For 15 point defects in crystals that contain oxygen, we calculated the gap between filled and empty levels and maximum shift of a host atom. The calculations used r2SCAN and were carried out in the unnamed plane-wave code.

```json
[
  {"crystal": "ZrTi3O8", "crystal structure": "P2/m", "defect": "O vacancy (site 2 of 4), cell of 47 atoms", "gap between filled and empty levels (eV)": 0.05, "max. shift of a host atom (Å)": 0.30},
  {"crystal": "MgO", "crystal structure": "rock salt", "defect": "F interstitial, cell of 55 atoms", "gap between filled and empty levels (eV)": 2.26, "max. shift of a host atom (Å)": 0.80},
  {"crystal": "GaCuO2", "crystal structure": "P6_3/mmc", "defect": "Cu vacancy, cell of 31 atoms", "gap between filled and empty levels (eV)": 0.00, "max. shift of a host atom (Å)": 0.05},
  {"crystal": "Ba3Nb2ZnO9", "crystal structure": "P-3m1", "defect": "O vacancy (next to 1 Nb and 1 Zn), cell of 29 atoms", "gap between filled and empty levels (eV)": 1.10, "max. shift of a host atom (Å)": 0.62},
  {"crystal": "TaInO4", "crystal structure": "P2/c", "defect": "O vacancy (next to 1 In and 2 Ta), cell of 23 atoms", "gap between filled and empty levels (eV)": 2.55, "max. shift of a host atom (Å)": 0.68},
  {"crystal": "ZrHfSO3", "crystal structure": "Pmm2", "defect": "Zr interstitial, cell of 25 atoms", "gap between filled and empty levels (eV)": 0.00, "max. shift of a host atom (Å)": 0.55},
  {"crystal": "Li2SiO3", "crystal structure": "Cmc2_1", "defect": "O interstitial, cell of 49 atoms", "gap between filled and empty levels (eV)": 4.75, "max. shift of a host atom (Å)": 0.72},
  {"crystal": "HfSn3O8", "crystal structure": "C222", "defect": "Hf interstitial, cell of 37 atoms", "gap between filled and empty levels (eV)": 0.92, "max. shift of a host atom (Å)": 1.73},
  {"crystal": "BiFeO3", "crystal structure": "R3c", "defect": "Bi-on-Fe antisite, cell of 30 atoms", "gap between filled and empty levels (eV)": 0.89, "max. shift of a host atom (Å)": 0.31},
  {"crystal": "MgTiO3", "crystal structure": "C2/m", "defect": "O vacancy (5-fold site), cell of 29 atoms", "gap between filled and empty levels (eV)": 0.73, "max. shift of a host atom (Å)": 0.08},
  {"crystal": "Sc2AlGaO6", "crystal structure": "Cm", "defect": "H interstitial, cell of 31 atoms", "gap between filled and empty levels (eV)": 0.00, "max. shift of a host atom (Å)": 0.21},
  {"crystal": "ZnCdC2O6", "crystal structure": "R-3", "defect": "C vacancy, cell of 39 atoms", "gap between filled and empty levels (eV)": 0.00, "max. shift of a host atom (Å)": 0.14},
  {"crystal": "AlGaO3", "crystal structure": "Cm", "defect": "O vacancy (next to 1 Al and 3 Ga), cell of 29 atoms", "gap between filled and empty levels (eV)": 3.29, "max. shift of a host atom (Å)": 0.37},
  {"crystal": "Zn3CdO4", "crystal structure": "P3m1", "defect": "O vacancy (site 3 of 4), cell of 31 atoms", "gap between filled and empty levels (eV)": 1.23, "max. shift of a host atom (Å)": 0.28},
  {"crystal": "Li2NiO2", "crystal structure": "Immm", "defect": "Li vacancy, cell of 44 atoms", "gap between filled and empty levels (eV)": 0.00, "max. shift of a host atom (Å)": 0.16}
]
```

There is a clear tendency here. The maximum shift of a host atom is usually larger when the gap between filled and empty levels is larger. The tendency does not hold for the O vacancy in AlGaO3 and the Hf interstitial in HfSn3O8. Of the two, the O vacancy in AlGaO3 has the larger gap between filled and empty levels, at 3.29 eV compared with 0.92 eV. But its maximum shift of a host atom of 0.37 Å is smaller than the 1.73 Å of the Hf interstitial in HfSn3O8.